Density of states near the Fermi level and Fermi velocity for a set of crystals that contain silicon

For 10 crystals that contain silicon, density of states near the Fermi level and Fermi velocity were computed with Elk at the revPBE level and are collected below. Crystal structures were relaxed beforehand with PBEsol. The mean atomic mass is not a calculated result but follows from the formula.

```
crystal    structure  DOS within 0.2 eV of the Fermi level (states/eV per atom)  mean atomic mass (u)  mean Fermi velocity (×10⁵ m/s)
CoSi       rock salt                                                      0.713                 43.51                            4.49
CoSi     zinc blende                                                      0.488                 43.51                            5.84
BaSi2          P-3m1                                                      0.381                 64.50                            5.68
HgRu2Si       P4/mmm                                                      1.065                107.70                            3.17
CoSi        P6_3/mmc                                                      0.853                 43.51                            3.48
CoSi       CsCl type                                                      0.848                 43.51                            2.57
SiGe       NiAs type                                                      0.341                 50.36                           11.95
Ir3Si     Cu3Au type                                                      0.933                151.19                            2.96
CoSi       NiAs type                                                      0.495                 43.51                            5.33
Li3Si     Cu3Au type                                                      0.518                 12.23                            6.46
```

Crystals with a higher density of states near the Fermi level tend to have a lower Fermi velocity. This does not hold for HgRu2Si and CoSi (CsCl type): HgRu2Si has the higher density of states near the Fermi level (1.065 states/eV per atom against 0.848 states/eV per atom), but its Fermi velocity is higher (3.17 ×10⁵ m/s against 2.57 ×10⁵ m/s). Likewise, Li3Si shows a higher density of states near the Fermi level than BaSi2 (0.518 states/eV per atom versus 0.381 states/eV per atom), while its Fermi velocity (6.46 ×10⁵ m/s) is higher than that of BaSi2 (5.68 ×10⁵ m/s). Fermi velocities range from 2.57 ×10⁵ m/s for CoSi (CsCl type) to 11.95 ×10⁵ m/s for SiGe.